Computed maximum atomic spin moment, substitution energy and distance to the site's neighbours of chromium-doped crystals

The following table covers 9 chromium-doped crystals and gives their maximum atomic spin moment, substitution energy and distance to the site's neighbours as calculated with PBE in the unnamed code.

```
crystal,crystal structure,defect,max. spin moment of an atom (μB),substitution energy (eV),mean distance to neighbours (Å)
MnSnO3,R-3,"Cr-doped, cell of 40 atoms",4.05,-0.81,2.005
MnPt3,Cu3Au type,"Cr-doped, cell of 32 atoms",3.84,0.45,2.766
Rb4Ni3Pd3S8,C2,"Cr-doped, cell of 36 atoms",3.09,0.02,2.374
V2CoNiSi2,P-4m2,"Cr-doped, cell of 24 atoms",2.68,0.60,2.597
ScFeGe,P-62m,"Cr-doped, cell of 27 atoms",2.35,0.28,2.587
Ti6CN5,Cmmm,"Cr-doped, cell of 24 atoms",1.82,2.76,2.106
SnSiO4,Cmmm,"Cr-doped, cell of 24 atoms",1.68,-0.98,1.945
SiGeO4,P2_1/c,"Cr-doped, cell of 48 atoms",1.65,-0.65,1.908
WSiC2,P6_3mc,"Cr-doped, cell of 32 atoms",1.27,-0.08,2.000
```

Crystals with a higher substitution energy mostly have a larger distance to the site's neighbours as well. Cr-doped Ti6CN5 and Cr-doped MnPt3 go the other way. Cr-doped Ti6CN5 has the higher substitution energy, 2.76 eV against 0.45 eV, and still its distance to the site's neighbours is smaller, 2.106 Å against 2.766 Å. The mean substitution energy is -0.81 eV over the 3 crystals that contain oxygen and 0.67 eV over the others. The substitution energy ranges from -0.98 eV for Cr-doped SnSiO4 up to 2.76 eV for Cr-doped Ti6CN5.

We treat the defects as neutral and take their energies for atoms exchanged with the pure elements.